Minimum direct gap, surface energy and ionisation energy, computed for films with (100) faces that contain nitrogen

Below you'll find the minimum direct gap, surface energy and ionisation energy of 16 films with (100) faces that contain nitrogen. Everything was calculated in Quantum ESPRESSO 7.5 at the PBEsol level.

| crystal | crystal structure | film | minimum direct gap (eV) | surface energy (J/m²) | ionisation energy (eV) |
|---|---|---|---|---|---|
| La4H3N3(100) | P2/m | 6.0 Å | 1.804 | 0.78 | 3.952 |
| AlB2PN2(100) | Imm2 | 5.3 Å | 0.654 | 0.83 | 4.417 |
| Sr2CN2Cl2(100) | C2/m | 9.5 Å | 3.565 | 0.72 | 4.707 |
| Ga3As2N(100) | Imm2 | 7.5 Å | 1.291 | 0.61 | 5.248 |
| Ga3AsN2(100) | Imm2 | 6.9 Å | 1.467 | 0.85 | 5.279 |
| NaNO2(100) | Imm2 | 8.9 Å | 2.385 | 0.19 | 5.391 |
| GaInN2(100) | Pmn2_1 | 10.0 Å | 0.841 | 1.42 | 5.515 |
| NaN3(100) | C2/m | 17.7 Å | 4.044 | 0.15 | 5.550 |
| ZnSiN2(100) | Pna2_1 | 5.2 Å | 2.503 | 1.84 | 5.615 |
| ZnGeN2(100) | Pna2_1 | 5.4 Å | 1.667 | 1.58 | 5.736 |
| GaAlN2(100) | Pmn2_1 | 6.3 Å | 2.312 | 2.12 | 5.918 |
| Al2GaN3(100) | Cmc2_1 | 14.1 Å | 2.777 | 2.43 | 5.934 |
| AlGa2N3(100) | Cmc2_1 | 14.2 Å | 2.378 | 1.90 | 6.044 |
| Ga2InN3(100) | Cmc2_1 | 14.9 Å | 1.171 | 1.75 | 6.111 |
| GaNO4(100) | I-4 | 6.8 Å | 2.481 | -0.38 | 7.138 |
| AlNO4(100) | P2_1 | 7.8 Å | 2.258 | -0.66 | 7.978 |

If you try to line up surface energy against ionisation energy here, no pattern really shows up. If you split off the 3 crystals that contain oxygen, their average surface energy is -0.28 J/m², compared with 1.31 J/m² for the others.